For 7 crystals that contain silver, we calculated the density and maximum zone-centre phonon frequency without LO shift with PBE, using GPAW. The results are collected in the table.

| crystal | structure | density (g/cm³) | max. phonon at Γ, no LO shift (cm⁻¹) |
|---|---|---|---|
| YInAg | I4mm | 7.3 | 136.8 |
| YAg2P2 | I4/mmm | 6.5 | 293.0 |
| AgSbS2 | R3m | 5.1 | 303.4 |
| Sr2AgAuBi2 | P-6m2 | 8.0 | 124.8 |
| FeAg3 | Cu3Au type | 9.4 | 174.3 |
| AlAg | Pmmn | 6.6 | 278.3 |
| LaAg | CsCl type | 7.3 | 95.4 |

Crystals with a higher maximum zone-centre phonon frequency without LO shift tend to have a lower density. One exception is FeAg3, whose maximum zone-centre phonon frequency without LO shift of 174.3 cm⁻¹ is higher than the 95.4 cm⁻¹ of LaAg, whilst its density, 9.4 g/cm³, is higher than 7.3 g/cm³. Of all crystals in the table, FeAg3 has the highest density (9.4 g/cm³), and AgSbS2 has the lowest density (5.1 g/cm³).

Measured volumes are usually slightly smaller than those from PBE, and measured densities are correspondingly slightly higher.